For 8 films with (110) faces, electron affinity, band gap and ionisation energy were calculated with BLYP using VASP. The results are tabulated below. The crystal structures were relaxed beforehand with PBEsol.

```
crystal	crystal structure	film	electron affinity (eV)	band gap (eV)	ionisation energy (eV)
ScPdSb(110)	half-Heusler	4.4 Å	3.3	0.5	3.72
GaAlN2(110)	P4/mmm	10.3 Å	3.4	0.6	4.05
Ge(110)	Ia-3	7.4 Å, H-capped	3.8	0.5	4.29
Al2SbAs(110)	–	8 Å, Sb at the surface	3.8	0.6	4.49
HfPtSn2Te8(110)	–	11 Å, Hf at the surface	4.3	0.3	4.62
AlAs(110)	–	8 Å, As at the surface	3.9	1.3	5.16
BeSnP2(110)	I-42d	3.8 Å	4.1	1.0	5.16
Al2AsP(110)	–	8 Å, P at the surface	3.9	1.4	5.31
```

- Crystals with a larger electron affinity mostly have a higher ionisation energy.
- Against this tendency, HfPtSn2Te8(110) has a larger electron affinity than Al2AsP(110) (4.3 eV against 3.9 eV) and still a lower ionisation energy (4.62 eV against 5.31 eV).
- Of the crystals listed, HfPtSn2Te8(110) has the largest electron affinity (4.3 eV) and ScPdSb(110) the smallest electron affinity (3.3 eV).